### Crystals that contain cobalt, calculated Young's modulus, density and elastic constant C11

This table holds calculated Young's modulus, density and elastic constant C11 for 9 crystals that contain cobalt. The method is PBEsol, and the program is the unnamed code.

```
crystal,structure,Young's modulus (GPa),density (g/cm³),C11 (GPa)
CoAuSn,I4/mmm,86.7,12.4,196.2
CoNiS2,R-3m,97.2,5.2,129.9
TiCoAg2,P4mm,104.4,9.0,181.6
Al5Co,I4/mcm,134.0,3.5,179.8
Al2Co,antifluorite,138.4,4.3,203.6
ZrTiCo2Bi2,P-4m2,162.6,10.1,218.4
Ti3Co4Rh,R-3m,163.7,8.2,336.3
HfAlCoRh,P4mm,170.3,10.7,230.5
NaCoO2,R-3m,231.7,5.1,335.5
```

- The highest elastic constant C11 belongs to Ti3Co4Rh (336.3 GPa), the lowest to CoNiS2 (129.9 GPa).
- By and large, the crystals with the higher elastic constant C11 are also those with the higher Young's modulus.
- Compare CoAuSn with Al5Co. With 196.2 GPa, CoAuSn has the higher elastic constant C11 (against 179.8 GPa), yet its Young's modulus of 86.7 GPa is lower than the 134.0 GPa of Al5Co.
- With almost equal elastic constants C11, 336.3 GPa and 335.5 GPa, Ti3Co4Rh and NaCoO2 still differ clearly in Young's modulus: 163.7 GPa against 231.7 GPa.